Using PET-OMat-S within UPET, we calculated the minimum optical phonon frequency, mean nearest-neighbour distance, maximum zone-centre phonon frequency without LO shift and density of 17 crystals that contain tantalum. The results are collected in the table.

```
crystal        structure  min. optical phonon at Γ (cm⁻¹)  mean nearest-neighbour distance (Å)  max. phonon at Γ, no LO shift (cm⁻¹)  density (g/cm³)
TaNbW2              P4mm                           111.89                                 2.79                                229.96           15.559
TaNbW               P3m1                            75.97                                 2.76                                186.09           14.046
TiTaMo4             Amm2                           123.65                                 2.72                                267.26           10.491
TaInPt      half-Heusler                           146.48                                 2.71                                180.25           13.261
TiTaNb2Ru8           R3m                           −75.81                                 2.69                                297.96           10.863
TaSi2             I4/mmm                           258.94                                 2.69                                341.45            8.886
TaInCoRu            P4mm                           104.78                                 2.68                                222.90           12.015
TiTaCu2           P4/mmm                           120.93                                 2.64                                219.59           10.032
Zr2TaVSi4           Pmm2                           −48.95                                 2.62                                395.76            6.548
Ta3Se4              C2/m                            87.09                                 2.61                                248.47           10.190
TaNbP2              P3m1                           −69.70                                 2.45                                435.85            7.224
TaNiSi4             R-3m                           116.98                                 2.37                                377.78            6.509
NaTaSO2           P4/mmm                          −144.63                                 2.24                                484.35            5.710
Ta2NbC3           I4/mmm                           127.36                                 2.23                                599.89           12.023
TaSi2Ge2C           Imm2                            41.91                                 2.18                                771.66            6.128
TaFeSn2O6         P4/mmm                          −164.77                                 2.13                                707.58            7.296
HfTi2TaO8           Pmmm                          −194.09                                 2.01                                790.52            6.945
```

The data indicate an inverse tendency: where the mean nearest-neighbour distance is larger, the maximum zone-centre phonon frequency without LO shift is mostly lower. One departure from the trend concerns TiTaMo4 and TiTaCu2: the mean nearest-neighbour distance of TiTaMo4 is larger (2.72 Å versus 2.64 Å), yet its maximum zone-centre phonon frequency without LO shift (267.26 cm⁻¹) is higher than that of TiTaCu2 (219.59 cm⁻¹). The table reports phonon frequencies, with negative values standing for imaginary ones. Such frequencies indicate an instability of the structure in the form considered.